# Distance to the site's neighbours and maximum gap near the Fermi level of titanium-doped crystals, computed values

Listed here are 10 titanium-doped crystals together with their distance to the site's neighbours and maximum gap near the Fermi level, which were computed with r2SCAN using the unnamed plane-wave code.

```
crystal	crystal structure	defect	mean distance to neighbours (Å)	max. gap near the Fermi level (eV)
MgMnCr4Se8	F-43m	Ti-doped, cell of 28 atoms	2.6085	0.320
Sc5GaN6	P-3m1	Ti-doped, cell of 48 atoms	2.1623	0.495
YScInN3	P3m1	Ti-doped, cell of 24 atoms	2.2375	1.321
ScIn3S6	R3	Ti-doped, cell of 40 atoms	2.5146	1.472
BaHfN2	P4/nmm	Ti-doped, cell of 32 atoms	2.0640	1.531
SrBi2O6	P-31m	Ti-doped, cell of 27 atoms	1.9724	1.639
AlGaBi2O6	R3	Ti-doped, cell of 40 atoms	2.1628	2.156
SnO2	P4_2/mnm	Ti-doped, cell of 24 atoms	1.9852	2.327
ZnWO4	P2/c	Ti-doped, cell of 24 atoms	1.9781	3.026
CaWO4	I4_1/a	Ti-doped, cell of 24 atoms	1.8447	3.427
```

In general, a larger distance to the site's neighbours goes along with a smaller maximum gap near the Fermi level in this set. This is not without exceptions. Ti-doped ScIn3S6, whose distance to the site's neighbours of 2.5146 Å is larger than that of Ti-doped Sc5GaN6 (2.1623 Å), has a maximum gap near the Fermi level of 1.472 eV, which is larger than the 0.495 eV of Ti-doped Sc5GaN6. Among the entries, Ti-doped CaWO4 has the largest maximum gap near the Fermi level at 3.427 eV, while Ti-doped MgMnCr4Se8 has the smallest, at 0.320 eV.